The data set contains 11 crystals of four elements. For each, the volume per atom and effective hole mass were calculated with AM05, using SIESTA 5.4.2.

```json
[
  {"crystal": "Mg3Hg3Se5S (Cm)", "volume per atom (Å³)": 27.543, "hole mass (mₑ)": 0.188},
  {"crystal": "CdSnPb2Se4 (R3m)", "volume per atom (Å³)": 26.978, "hole mass (mₑ)": 0.189},
  {"crystal": "AlGa2AsP2 (P3m1)", "volume per atom (Å³)": 21.437, "hole mass (mₑ)": 0.222},
  {"crystal": "AlGaAu2S4 (I-4)", "volume per atom (Å³)": 21.026, "hole mass (mₑ)": 0.296},
  {"crystal": "TiPbSeO2 (P4mm)", "volume per atom (Å³)": 17.727, "hole mass (mₑ)": 0.561},
  {"crystal": "RbMg4As2P (P4/mmm)", "volume per atom (Å³)": 25.632, "hole mass (mₑ)": 0.719},
  {"crystal": "NaCaLaI6 (P312)", "volume per atom (Å³)": 41.157, "hole mass (mₑ)": 0.780},
  {"crystal": "Si2GeSnO8 (Cmm2)", "volume per atom (Å³)": 9.432, "hole mass (mₑ)": 1.417},
  {"crystal": "In2CdSiO6 (R-3)", "volume per atom (Å³)": 11.516, "hole mass (mₑ)": 1.696},
  {"crystal": "Mg2GeSnO6 (R3)", "volume per atom (Å³)": 10.668, "hole mass (mₑ)": 2.048},
  {"crystal": "LuScP2O8 (I-4m2)", "volume per atom (Å³)": 10.991, "hole mass (mₑ)": 2.646}
]
```

Of the crystals listed, NaCaLaI6 has the largest volume per atom (41.157 Å³) and Si2GeSnO8 the smallest (9.432 Å³). As a tendency, the volume per atom is smaller for crystals whose effective hole mass is larger. The tendency does not hold for NaCaLaI6 and AlGa2AsP2. Although the effective hole mass of NaCaLaI6 is larger (0.780 mₑ compared with 0.222 mₑ), its volume per atom, 41.157 Å³, is larger than that of AlGa2AsP2, 21.437 Å³. The mean volume per atom is 12.067 Å³ for the 5 crystals that contain oxygen and 27.296 Å³ for the rest of the table.